Computed band gaps for crystals that contain tellurium

Calculated values of band gaps for 8 crystals that contain tellurium are collected in the table. The calculations used GLLB-SC in GPAW. All structures come from an earlier relaxation with rev-vdW-DF2, a different method. The column of mean atomic mass follows from the formula alone.

```
crystal,structure,mean atomic mass (u),band gap (eV)
WMoTeSe2S,P3m1,99.57,0.585
Mo2Te3S,P3m1,101.13,0.419
Mo4Te7S,Pm,109.09,0.902
Mo4Te7Se,Pm,113.00,1.088
WTeS,Pm,114.50,0.873
WMoTe3Se,C2/m,123.59,1.159
WTeSe,P-3m1,130.14,1.054
WMoTe4,C2/m,131.70,1.141
```

The band gap and the mean atomic mass tend to rise together: a crystal whose band gap is larger usually has a higher mean atomic mass. Against the trend, the mean atomic mass of WMoTeSe2S (99.57 u) is lower than that of Mo2Te3S (101.13 u), even though the band gap of WMoTeSe2S is larger, 0.585 eV against 0.419 eV.